## Degree of spin polarisation near the Fermi level, net spin moment per atom and density of states near the Fermi level for crystals that contain cobalt

The data cover 14 crystals that contain cobalt. Their degree of spin polarisation near the Fermi level, net spin moment per atom and density of states near the Fermi level were computed in Quantum ESPRESSO at the PBEsol level. A prior relaxation with PBE provided the structures for these calculations. No calculation was needed for the mean atomic mass. The formula determines it.

```
crystal            degree of spin polarisation (%)  net moment per atom (μB)  DOS within 0.2 eV of the Fermi level (states/eV per atom)  mean atomic mass (u)
LaCoPO (P4/nmm)                                7.3                     0.125                                                        0.4                    61
ZrCoH3 (Cmcm)                                  4.3                     0.105                                                        0.4                    31
MnAl4CoNi4 (P4mm)                              4.7                     0.453                                                        0.5                    46
TlCo2S2 (I4/mmm)                              32.5                     0.368                                                        0.6                    77
La2AlCo2As (P4mm)                             22.4                     0.147                                                        0.7                    83
Al2CoCu2 (R3m)                                41.1                     0.213                                                        0.7                    48
Fe2Co3Ni3 (P4mm)                              62.0                     1.530                                                        0.8                    58
AlCo (NiAs type)                              42.4                     0.343                                                        0.8                    43
Fe3Co5 (Pmm2)                                 66.5                     2.123                                                        0.9                    58
Y2AlCo2As (P4mm)                              23.9                     0.081                                                        0.9                    66
AlCo2Cu2 (I4/mmm)                             66.9                     0.294                                                        1.1                    54
Co5Ru3 (Pmm2)                                  8.7                     0.816                                                        1.1                    75
Mn2Co3Ni3 (P4mm)                               2.3                     1.409                                                        1.4                    58
TaCo4W (F-43m)                                17.4                     0.218                                                        1.6                   100
```

No clear link between the net spin moment per atom and the degree of spin polarisation near the Fermi level appears in these data. AlCo2Cu2 has the highest degree of spin polarisation near the Fermi level, with 66.9 %. Mn2Co3Ni3 has the lowest, with 2.3 %.